Crystals that contain lithium and their calculated volume per atom and density

We consider 9 crystals that contain lithium. Their volume per atom and density, given in the table, are results of PBE calculations carried out in GPAW 26.7.0. The column of mean atomic masses is derived from the formulas and not from the calculations. Volumes calculated with PBE tend to be slightly larger than measured ones, so the densities are slightly too low.

<table>
<tr><th>crystal</th><th>volume per atom (Å³)</th><th>mean atomic mass (u)</th><th>density (g/cm³)</th></tr>
<tr><td>LiAgB2C2 (P-3m1)</td><td>8.9</td><td>27</td><td>5.0</td></tr>
<tr><td>LiMn2Te4 (spinel)</td><td>26.7</td><td>90</td><td>5.6</td></tr>
<tr><td>Li4GaTl3Se8 (R3m)</td><td>27.1</td><td>84</td><td>5.1</td></tr>
<tr><td>Li8CeO6 (R-3)</td><td>10.1</td><td>19</td><td>3.2</td></tr>
<tr><td>LiZn (Cmmm)</td><td>14.7</td><td>36</td><td>4.1</td></tr>
<tr><td>KLiBr3 (R-3c)</td><td>29.0</td><td>57</td><td>3.3</td></tr>
<tr><td>LiMgCo12P8 (P-6m2)</td><td>11.4</td><td>45</td><td>6.5</td></tr>
<tr><td>LiGaSeS (P3m1)</td><td>18.3</td><td>47</td><td>4.3</td></tr>
<tr><td>LiAg3 (P6_3/mmc)</td><td>17.1</td><td>83</td><td>8.0</td></tr>
</table>

The volume per atom ranges from 8.9 Å³ for LiAgB2C2 to 29.0 Å³ for KLiBr3. In most cases, the crystals whose volume per atom is larger are also those whose mean atomic mass is higher. The tendency does not hold in every case. Compare KLiBr3 and LiMn2Te4: the former has the larger volume per atom (29.0 Å³ against 26.7 Å³), but its mean atomic mass is lower (57 u against 90 u).